**Crystals of space group Pmm2: formation energy, lattice parameter a, band gap and density**

For 10 crystals of space group Pmm2, the formation energy, lattice parameter a, band gap and density were calculated with PBEsol+D3 using SIESTA, and the results are collected below.

<table>
<tr><th>crystal</th><th>formation energy (eV/atom)</th><th>a (Å)</th><th>band gap (eV)</th><th>density (g/cm³)</th></tr>
<tr><td>ZnHgTeSe</td><td>-0.220</td><td>4.27</td><td>0.00</td><td>6.93</td></tr>
<tr><td>In6Sb2As3P</td><td>-0.128</td><td>4.38</td><td>0.00</td><td>5.56</td></tr>
<tr><td>Hg4Te3S</td><td>-0.133</td><td>4.47</td><td>0.00</td><td>8.08</td></tr>
<tr><td>AlGaIn2Sb4</td><td>-0.084</td><td>4.47</td><td>0.18</td><td>5.35</td></tr>
<tr><td>Ga6Sb2As3P</td><td>-0.237</td><td>4.09</td><td>0.28</td><td>5.27</td></tr>
<tr><td>Cd4Te3S</td><td>-0.356</td><td>4.45</td><td>0.62</td><td>5.82</td></tr>
<tr><td>MgHgTeSe</td><td>-0.558</td><td>4.50</td><td>0.68</td><td>5.91</td></tr>
<tr><td>Al6Sb2As3P</td><td>-0.326</td><td>4.11</td><td>0.80</td><td>3.76</td></tr>
<tr><td>MgGa2GeN4</td><td>-0.772</td><td>3.18</td><td>0.89</td><td>5.20</td></tr>
<tr><td>Zn4Te3S</td><td>-0.341</td><td>4.18</td><td>1.06</td><td>5.50</td></tr>
</table>

In general, where the lattice parameter a is larger, the density is higher too, with some exceptions. AlGaIn2Sb4 and ZnHgTeSe go against this: AlGaIn2Sb4 has a lattice parameter a of 4.47 Å and ZnHgTeSe one of 4.27 Å, but the density is 5.35 g/cm³ for AlGaIn2Sb4 and 6.93 g/cm³ for ZnHgTeSe, so that of AlGaIn2Sb4 is lower. With a lattice parameter a of 4.47 Å, Hg4Te3S is very close to MgHgTeSe at 4.50 Å. In density, however, the two are well apart, at 8.08 g/cm³ and 5.91 g/cm³.